Calculations with r2SCAN in the unnamed plane-wave code gave the substitution energy and distance to the site's neighbours shown here. The set covers 14 antimony-doped crystals.

| crystal | crystal structure | defect | substitution energy (eV) | mean distance to neighbours (Å) |
|---|---|---|---|---|
| Hf5Si3 | P6_3/mcm | Sb-doped, cell of 32 atoms | 0.91 | 2.9642 |
| PtIrSi2 | P2_1/m | Sb-doped, cell of 32 atoms | 1.70 | 2.6252 |
| YScPt2Bi2 | P-4m2 | Sb-doped, cell of 24 atoms | -0.70 | 2.7443 |
| Y5Si3 | P6_3/mcm | Sb-doped, cell of 32 atoms | -0.83 | 3.2780 |
| Ga2TeS2 | I4_1md | Sb-doped, cell of 40 atoms | 1.26 | 2.6260 |
| BaZrO3 | I4/mcm | Sb-doped, cell of 30 atoms | 7.78 | 2.1332 |
| WMoSi2Ge2 | Cmmm | Sb-doped, cell of 36 atoms | 1.60 | 2.7355 |
| Li7Pb2 | Cmmm | Sb-doped, cell of 36 atoms | -1.18 | 3.0978 |
| CuCSN | R3m | Sb-doped, cell of 32 atoms | 1.88 | 2.0841 |
| MoP2 | Cmc2_1 | Sb-doped, cell of 36 atoms | 1.64 | 2.4005 |
| Ga2HgSe4 | I-4 | Sb-doped, cell of 35 atoms | 1.85 | 2.6457 |
| MnCo2Si | Heusler | Sb-doped, cell of 32 atoms | 1.75 | 2.5135 |
| Mo3Ge | Pm-3n | Sb-doped, cell of 32 atoms | 1.13 | 2.8215 |
| In2Ag2Se3S | C2 | Sb-doped, cell of 32 atoms | 1.85 | 2.7374 |

- The distance to the site's neighbours spans from 2.0841 Å for Sb-doped CuCSN to 3.2780 Å for Sb-doped Y5Si3.
- A larger distance to the site's neighbours usually goes with a lower substitution energy in this table.
- The trend fails for Sb-doped Ga2HgSe4 against Sb-doped MoP2. Distance to the site's neighbours: 2.6457 Å and 2.4005 Å. Substitution energy: 1.85 eV and 1.64 eV. The substitution energy of Sb-doped Ga2HgSe4 is higher despite the larger distance to the site's neighbours.

Neutral defects only. The reference for exchanged atoms is the pure elements.